Crystals that contain nickel: calculated volume per atom and density of states near the Fermi level

Listed below are 11 crystals that contain nickel together with their volume per atom and density of states near the Fermi level, as calculated with r2SCAN using VASP.

```
crystal      structure  volume per atom (Å³)  DOS within 0.2 eV of the Fermi level (states/eV per atom)
NiRu2        CdI2 type                12.769                                                       1.37
Ti4Co4NiRu      P4/mmm                12.645                                                       0.89
Hf2CoNi2Si4       Imm2                15.253                                                       0.62
InNi2Ag3         P-6m2                15.783                                                       0.58
Ti2Al5Ni            P2                15.130                                                       0.58
LiNi2Si        Heusler                10.356                                                       0.56
NiTe               R3m                19.108                                                       0.52
NiIrGe        P6_3/mmc                13.371                                                       0.52
NiAg9            P-6m2                16.692                                                       0.40
Sr2NiReO6         I4/m                12.189                                                       0.38
HfGaNi           P-62m                15.082                                                       0.28
```

Knowing the volume per atom of a crystal in this table gives no clear indication of its density of states near the Fermi level.